We collect here the effective electron mass, effective hole mass and density of 7 crystals of space group C2/m. PBEsol calculations in the unnamed code provide every value.

```
crystal       electron mass (mₑ)  hole mass (mₑ)  density (g/cm³)
Ba2Sn3O8                    0.37           2.100              6.0
Cs6RbKI4Br4                 0.36           1.879              3.8
Mg2ZnHg3O6                  0.43           1.689              8.4
BaAuO2                      0.90           1.131              8.6
Li3Ag5O4                    0.90           0.835              6.0
YSc8Ga2InN12                0.25           0.377              5.3
SrCaCd4P4                   0.10           0.165              5.2
```

As a rule, the crystals with the higher density also show the larger effective electron mass. Mg2ZnHg3O6 and Li3Ag5O4 run against this trend: Mg2ZnHg3O6 has the higher density (8.4 g/cm³ against 6.0 g/cm³), yet its effective electron mass is smaller, 0.43 mₑ against 0.90 mₑ.